### Basal-plane Drude plasma energy and density of states near the Fermi level across crystals of the WC type

Here are 9 crystals of the WC type with their basal-plane Drude plasma energy and density of states near the Fermi level. These values come from PBE calculations run in SIESTA.

```
crystal  basal-plane Drude plasma energy (eV)  DOS within 0.2 eV of the Fermi level (states/eV per atom)
MoC                                     4.325                                                        0.2
LiPd                                    6.964                                                        0.3
LiPt                                    8.045                                                        0.3
LiAg                                    7.678                                                        0.3
MoP                                     5.064                                                        0.4
MoSb                                    4.031                                                        0.5
LiIr                                    8.687                                                        0.7
IrRu                                    7.984                                                        1.0
CuIr                                    6.868                                                        1.2
```

In this table I can't see any clear relation between basal-plane Drude plasma energy and density of states near the Fermi level. The 3 crystals that contain iridium have a mean density of states near the Fermi level of 1.0 states/eV per atom, and the rest have a mean of 0.3 states/eV per atom. Although LiPd and CuIr nearly match in basal-plane Drude plasma energy (6.964 eV, 6.868 eV), their density of states near the Fermi level values of 0.3 states/eV per atom and 1.2 states/eV per atom are clearly apart.